## Elastic constant C11, Young's modulus, Debye temperature and elastic constant C12 calculated for crystals of space group Pm-3m

We report here the elastic constant C11, Young's modulus, Debye temperature and elastic constant C12 of 10 crystals of space group Pm-3m, as calculated at the PBE level in the unnamed code.

```
crystal	C11 (GPa)	Young's modulus (GPa)	elastic Debye temperature (K)	C12 (GPa)
Hf3InN4	428.78	279.9	433.8	118.35
Ti3InN4	425.58	349.0	714.5	143.38
LaLu3S4	234.68	100.5	266.6	24.52
Lu3InS4	194.82	84.4	247.3	24.66
Lu3PbS4	190.43	96.9	253.1	27.35
SrEu3O4	187.36	151.3	368.0	44.96
Eu3CdO4	169.68	125.0	321.2	57.66
Ge4Se3S	160.95	108.6	344.4	8.09
Ba3SrO4	123.32	98.3	315.5	46.46
GaCd3C	70.69	32.0	159.2	50.81
```

Of the crystals considered, Ti3InN4 has the highest Young's modulus, at 349.0 GPa, whereas GaCd3C, at 32.0 GPa, has the lowest. A higher Debye temperature is, on the whole, accompanied by a higher Young's modulus. The comparison of Ge4Se3S with Eu3CdO4 runs counter to this trend. Although Ge4Se3S has the higher Debye temperature of the two (344.4 K against 321.2 K), its Young's modulus is lower (108.6 GPa against 125.0 GPa). Separating the table into the 3 crystals that contain indium and the others gives mean Young's moduli of 237.8 GPa and 101.8 GPa respectively.